# Calculated mean nearest-neighbour distance, density and formation energy of crystals that contain bismuth

Here is what I got for 20 crystals that contain bismuth. The table lists their mean nearest-neighbour distance, density and formation energy, all calculated with MACE-MPA-0 in MACE.

| crystal | mean nearest-neighbour distance (Å) | density (g/cm³) | formation energy (eV/atom) |
|---|---|---|---|
| InBi (R-3m) | 3.5001 | 8.837 | 0.0429 |
| GaInBiP (P3m1) | 2.6341 | 5.848 | -0.0123 |
| Hg2BiBr (R-3m) | 3.1037 | 9.315 | -0.1183 |
| LuBi2N3 (Immm) | 2.4121 | 11.014 | -0.1316 |
| Mn2Rh2Bi3Sb (Pm) | 2.7366 | 10.059 | -0.1322 |
| Ge2Bi2Te5 (Cm) | 2.8821 | 6.569 | -0.1464 |
| K6BiAs (P4/mmm) | 3.6127 | 2.906 | -0.3022 |
| NaBiTe2 (R-3m) | 3.1983 | 6.022 | -0.5797 |
| CdBiS2Br (C2/m) | 2.6720 | 5.871 | -0.6283 |
| SrPd2BiP (I4mm) | 2.6912 | 8.029 | -0.6740 |
| Ba4BiAs (Cmcm) | 3.4946 | 5.464 | -0.7837 |
| Ba2BiSb2 (Immm) | 3.4005 | 6.460 | -0.8531 |
| BiO2 (I4_1/amd) | 2.2430 | 7.412 | -1.1511 |
| NaNbSnBiO6 (F-43m) | 2.2258 | 5.899 | -1.7346 |
| NaTa2BiO6 (Fm-3m) | 2.1817 | 8.754 | -2.3322 |
| ScBiO3 (P4mm) | 2.0735 | 6.563 | -2.4397 |
| Ca2NbBiO6 (Amm2) | 2.0249 | 3.574 | -2.5423 |
| NaTi2BiO6 (C2/m) | 1.9593 | 4.414 | -2.5680 |
| Ba2TaBiO6 (Amm2) | 2.1650 | 7.285 | -2.6089 |
| KHf2BiO6 (Fm-3m) | 2.2326 | 8.301 | -2.7122 |

The formation energy ranges from -2.7122 eV/atom for KHf2BiO6 up to 0.0429 eV/atom for InBi. In general, the formation energy and the mean nearest-neighbour distance go up together here. Where the formation energy is higher, the mean nearest-neighbour distance tends to be larger too. One case that doesn't fit is GaInBiP compared with Ba4BiAs. The formation energy of GaInBiP is -0.0123 eV/atom and that of Ba4BiAs is -0.7837 eV/atom, but the mean nearest-neighbour distance of GaInBiP (2.6341 Å) is smaller than the 3.4946 Å of Ba4BiAs. A further case is LuBi2N3 against Ba2BiSb2. Although LuBi2N3 has the higher formation energy (-0.1316 eV/atom vs. -0.8531 eV/atom), the mean nearest-neighbour distance of LuBi2N3 is smaller than that of Ba2BiSb2, 2.4121 Å vs. 3.4005 Å. Taking only the 8 crystals that contain oxygen, the average formation energy is -2.2611 eV/atom. The remaining crystals average -0.3599 eV/atom.